Calculated densities of crystals that contain copper

The table lists densities for 8 crystals that contain copper, calculated with PBEsol in VASP 6.6.1. The mean atomic mass follows directly from each formula and is not an output of the calculations.

```
crystal     structure  density (g/cm³)  mean atomic mass (u)
Cu3Pt      Cu3Au type            12.98                  96.4
CuI       zinc blende             6.02                  95.2
TaCuN2           R-3m             9.25                  68.1
ZnCu             Cmmm             8.61                  64.5
LaAl2Cu3         Cmmm             6.42                  63.9
Cu3N        ReO3 type             6.34                  51.2
Al3Cu2             Cm             4.77                  41.6
CuO2             Cmcm             5.77                  31.8
```

The density ranges from 4.77 g/cm³ for Al3Cu2 to 12.98 g/cm³ for Cu3Pt. Sorting by density roughly sorts by mean atomic mass as well, with higher mean atomic masses mostly among crystals of higher density. The tendency fails for ZnCu compared with CuI. Its density is higher (8.61 g/cm³ against 6.02 g/cm³), but its mean atomic mass is lower (64.5 u against 95.2 u). Volume per atom: 26.3 Å³ for CuI, 12.4 Å³ for ZnCu. This difference is why CuI is the less dense crystal, although its atoms are heavier.